Calculated with r2SCAN in the unnamed plane-wave code, the band gap, surface energy, ionisation energy and mean nearest-neighbour distance of 15 films with (110) faces are collected in the table below.

\begin{tabular}{lrrrrrr}
\hline
crystal & crystal structure & film & band gap (eV) & surface energy (J/m²) & ionisation energy (eV) & mean nearest-neighbour distance (Å) \\
\hline
SrGeF6(110) & Fm-3m & 14.9 Å & 5.730 & 0.583 & 8.274 & 1.8681 \\
HfSiO4(110) & I4\_1/amd & 9.4 Å & 5.072 & 1.507 & 8.217 & 1.7111 \\
Si2N2O(110) & Cmc2\_1 & 14.1 Å & 4.331 & 2.031 & 6.921 & 1.6516 \\
Y2Si2O7(110) & C2/m & 16.3 Å & 4.869 & 1.126 & 6.546 & 1.7352 \\
GaN(110) & zinc blende & 9.5 Å & 1.957 & 2.021 & 5.941 & 1.9024 \\
MgHgTe2(110) & I-42d & 11.4 Å & 1.728 & 0.262 & 5.593 & 2.7717 \\
Cu2SiS3(110) & Cmc2\_1 & 16.3 Å & 1.381 & 0.454 & 5.441 & 2.1570 \\
Ba2Sn3O8(110) & C2/m & 17.1 Å & 2.551 & 0.859 & 5.074 & 2.1257 \\
GaAlSb2(110) & I-42d & 17.4 Å & 0.871 & 0.620 & 4.872 & 2.6519 \\
CuI(110) & zinc blende & 10.5 Å & 2.023 & 0.143 & 4.814 & 2.5531 \\
CdSiBi2(110) & I-42d & 9.2 Å & 0.161 & 0.376 & 4.371 & 2.7173 \\
LaSO(110) & Cmce & 5.4 Å & 2.484 & 0.959 & 4.177 & 2.1550 \\
ZrCoBi(110) & half-Heusler & 4.4 Å & 0.324 & 1.440 & 3.963 & 2.4046 \\
Ba4P2O(110) & Cmce & 9.7 Å & 1.207 & 0.602 & 2.522 & 2.7919 \\
Ba3ZnN2O(110) & P4/mmm & 14.4 Å & 0.616 & 0.409 & 2.420 & 2.2689 \\
\hline
\end{tabular}

SrGeF6(110) has the largest band gap, 5.730 eV, while CdSiBi2(110) has the smallest, 0.161 eV. Where the ionisation energy is higher, the band gap is usually larger too. Compare Cu2SiS3(110) with LaSO(110): the ionisation energy is 5.441 eV against 4.177 eV, while the band gap is 1.381 eV against 2.484 eV, so Cu2SiS3(110) has the smaller band gap despite the higher ionisation energy.